The following table gives the calculated effective electron mass, effective hole mass and volume per atom of 8 crystals of space group P-3m1. The calculations were carried out with PBE+D3 in CP2K.

| crystal | electron mass (mₑ) | hole mass (mₑ) | volume per atom (Å³) |
|---|---|---|---|
| GaInS2 | 0.2 | 0.32 | 24.4 |
| Li2AuCl3 | 0.5 | 1.26 | 18.3 |
| CaMg2N2 | 0.2 | 0.43 | 13.4 |
| CaMg2Sb2 | 0.3 | 0.19 | 28.5 |
| SrMg2N2 | 0.2 | 0.44 | 14.7 |
| LiGaSe2 | 0.3 | 0.41 | 19.2 |
| Li2GaInO4 | 0.3 | 1.42 | 12.4 |
| In2SeS | 0.1 | 0.16 | 28.5 |

As a rule, though not without exceptions, the crystals with the larger effective hole masses are those with the smaller volumes per atom. An exception is provided by Li2AuCl3 and CaMg2N2. The effective hole mass is larger for Li2AuCl3, at 1.26 mₑ compared with 0.43 mₑ, yet the volume per atom of Li2AuCl3 is larger, at 18.3 Å³ compared with 13.4 Å³.